The table lists the longitudinal speed of sound, lattice parameter a, elastic constant C12 and Debye temperature of 13 crystals of the Cu3Au type that contain silver. All values were calculated with PET-OMat-S in UPET 0.3.1.

```
crystal,longitudinal speed of sound (km/s),a (Å),C12 (GPa),elastic Debye temperature (K)
MgAg3,3.7,4.16,64.98,229.59
InAg3,3.1,4.24,75.24,142.84
Ti3Ag,4.7,4.09,84.26,266.74
CoAg3,3.6,4.03,85.67,215.07
CuAg3,3.6,4.03,86.99,211.97
NiAg3,3.9,4.00,97.89,237.04
HfAg3,3.4,4.24,98.06,157.71
Ag3Pt,3.7,4.08,108.26,219.60
Cu3Ag,4.3,3.76,109.95,286.58
AgAu3,3.0,4.15,115.90,134.62
Fe3Ag,4.4,3.77,122.41,262.88
AgMo3,5.5,3.99,179.89,375.42
AgRu3,5.6,3.88,186.08,396.59
```

At one end of the Debye temperature column stands AgRu3 with 396.59 K. At the other end stands AgAu3 with 134.62 K. The longitudinal speed of sound mostly follows the Debye temperature. A higher Debye temperature usually comes with a higher longitudinal speed of sound. Compare Cu3Ag with Ti3Ag. With 286.58 K against 266.74 K, Cu3Ag has the higher Debye temperature. Its longitudinal speed of sound, however, is lower, at 4.3 km/s against 4.7 km/s.